Elastic constant C12, elastic constant C44, density of states near the Fermi level and elastic constant C11 across crystals with the fcc structure

The table below lists elastic constant C12, elastic constant C44, density of states near the Fermi level and elastic constant C11 for 7 crystals with the fcc structure. These are calculated values, obtained with LDA using GPAW 26.7.0.

\begin{tabular}{lrrrr}
\hline
crystal & C12 (GPa) & C44 (GPa) & DOS within 0.2 eV of the Fermi level (states/eV per atom) & C11 (GPa) \\
\hline
Re & 299.71 & 237.9 & 0.8 & 612.4 \\
Fe & 263.76 & 289.1 & 1.6 & 514.6 \\
Rh & 221.50 & 219.9 & 1.2 & 496.8 \\
Mn & 266.07 & 201.9 & 1.4 & 468.9 \\
Ag & 125.45 & 57.9 & 0.3 & 165.8 \\
Sn & 60.41 & 17.8 & 0.5 & 58.7 \\
Li & 13.73 & 11.9 & 0.5 & 17.9 \\
\hline
\end{tabular}

On the whole, the elastic constant C44 rises along with the density of states near the Fermi level: where the density of states near the Fermi level is higher, the elastic constant C44 is usually higher too. The trend does not hold everywhere. Mn has a higher density of states near the Fermi level than Re (1.4 states/eV per atom vs. 0.8 states/eV per atom), and still its elastic constant C44 (201.9 GPa) is lower than that of Re (237.9 GPa). Looking at the density of states near the Fermi level, the range runs from 0.3 states/eV per atom for Ag up to 1.6 states/eV per atom for Fe.